Width of the top valence band, volume per atom and shortest interatomic distance for a set of crystals that contain phosphorus

For 11 crystals that contain phosphorus, the table gives the width of the top valence band, volume per atom and shortest interatomic distance as obtained from PBEsol calculations carried out with the unnamed code.

```
crystal,structure,top valence band width (eV),volume per atom (Å³),shortest distance (Å)
B6P,R-3m,0.9,8.66,1.73
BP,P4_2/mnm,3.7,12.19,1.94
Rb2PdP2,Cmcm,0.6,28.00,2.17
CoP2,P2_1/c,0.9,12.64,2.18
FeP2,Pnnm,0.8,12.28,2.21
RuP2,Pnnm,1.3,14.28,2.24
CdSiP2,chalcopyrite,0.9,20.91,2.25
ZnSiP2,chalcopyrite,1.3,18.71,2.25
InP,wurtzite,2.4,25.38,2.54
InP,zinc blende,2.9,25.39,2.54
InP,Pm-3n,1.4,31.64,2.56
```

- If the crystals are compared in pairs, the one with the larger volume per atom mostly has the larger shortest interatomic distance too.
- Rb2PdP2 and ZnSiP2 show that the rule can fail. The volume per atom is larger for Rb2PdP2 (28.00 Å³) than for ZnSiP2 (18.71 Å³), whereas the shortest interatomic distance is smaller for Rb2PdP2 (2.17 Å) than for ZnSiP2 (2.25 Å).
- The largest volume per atom in the table belongs to InP (Pm-3n) (31.64 Å³), the smallest to B6P (8.66 Å³).
- The 3 crystals that contain indium have a mean volume per atom of 27.47 Å³, compared with 15.96 Å³ for the rest.